Below are mean nearest-neighbour distance, work function and band gap for 14 films with (001) faces that contain oxygen. All values come from PBEsol calculations run in VASP.

```
crystal         crystal structure                     film  mean nearest-neighbour distance (Å)  work function (eV)  band gap (eV)
BaCuO2(001)                  Cmcm                    6.0 Å                               2.0457                 3.1           0.00
MnO(001)                rock salt                    8.7 Å                               2.1711                 3.2           0.00
Ti3O5(001)                   Cmcm                    9.9 Å                               1.8870                 3.2           0.00
Ti2O3(001)                   Pnma                    8.1 Å                               1.9553                 3.5           0.00
Li2TiInO4(001)                  –   8 Å, In at the surface                               1.9782                 3.7           0.00
CaMgCuO3(001)                   –  12 Å, Mg at the surface                               2.0108                 4.0           0.00
OsO2(001)                  rutile                   11.2 Å                               1.9176                 4.2           0.00
CsO2(001)                  I4/mmm                   10.7 Å                               1.8547                 4.2           0.00
VO2(001)                 P4_2/mnm                    5.6 Å                               1.7751                 4.8           0.00
Ti2NbWO8(001)                Immm                    3.4 Å                               1.9208                 4.8           0.00
TiRuO4(001)                P2_1/c                    4.9 Å                               1.8468                 5.7           0.00
ZrSnO4(001)              I4_1/amd                    5.2 Å                               2.0260                 6.3           0.00
AuO2(001)                I4_1/amd                    9.5 Å                               2.0650                 6.5           0.00
Cu2AuO6(001)                    –   7 Å, Cu at the surface                               1.9672                 6.8           0.00
```

Knowing the work function of a crystal in this table says little about its mean nearest-neighbour distance. At 2.1711 Å, the mean nearest-neighbour distance of MnO(001) is the largest in the table. At 1.7751 Å, that of VO2(001) is the smallest.